## Calculated density, formation energy and volume per atom of crystals of space group C2/m

For a first look at crystals of space group C2/m, the table shows the density, formation energy and volume per atom of 19 of them, as calculated with MACE-MPA-0 in MACE. You do not need a calculation for the mean atomic mass: it comes straight from the formula.

```
crystal,density (g/cm³),formation energy (eV/atom),mean atomic mass (u),volume per atom (Å³)
HfMo3N4,10.19,-0.588,65.3,10.64
NiCu,8.89,0.028,61.1,11.41
AlInCu2O4,5.61,-1.679,41.6,12.31
Ta2Co3NiRu2,12.57,-0.212,99.9,13.21
W3MoSi8,8.93,-0.400,72.7,13.52
Ta4Nb2N3,12.85,-0.901,105.7,13.66
Ti3Al2Co2,5.24,-0.352,45.1,14.28
ZrHf2TiO2,9.80,-1.770,88.0,14.92
Ti2SiGe,5.31,-0.493,49.1,15.35
TaAs2,10.04,-0.468,110.3,18.24
KHf2BiO6,6.26,-2.730,70.1,18.61
Si3Ge,3.09,0.007,39.2,21.08
Si3Sn,3.56,0.091,50.7,23.69
KAg3Se2,5.73,-0.434,86.8,25.14
Cr5Te8,6.34,-0.243,98.5,25.80
Na2CeYSe4,4.49,-1.670,73.9,27.29
NaIn,4.14,-0.098,68.9,27.65
Nb2S5,2.70,-0.591,49.4,30.45
Ta2S5,4.06,-0.679,74.6,30.54
```

The largest volume per atom belongs to Ta2S5 (30.54 Å³), and the smallest to HfMo3N4 (10.64 Å³). As a general tendency, the volume per atom is smaller where the density is higher. The trend is not followed by TaAs2 and AlInCu2O4. The density of TaAs2 is higher (10.04 g/cm³, against 5.61 g/cm³ for AlInCu2O4), while the volume per atom of TaAs2, at 18.24 Å³, is larger than the 12.31 Å³ of AlInCu2O4. Here TaAs2 takes up more room per atom than AlInCu2O4 and is still the denser one. That comes entirely from its heavier atoms, with a mean atomic mass of 110.3 u against 41.6 u. A word of caution: whether all of these crystals can be made is not something these calculations can show. Some of them are only on paper.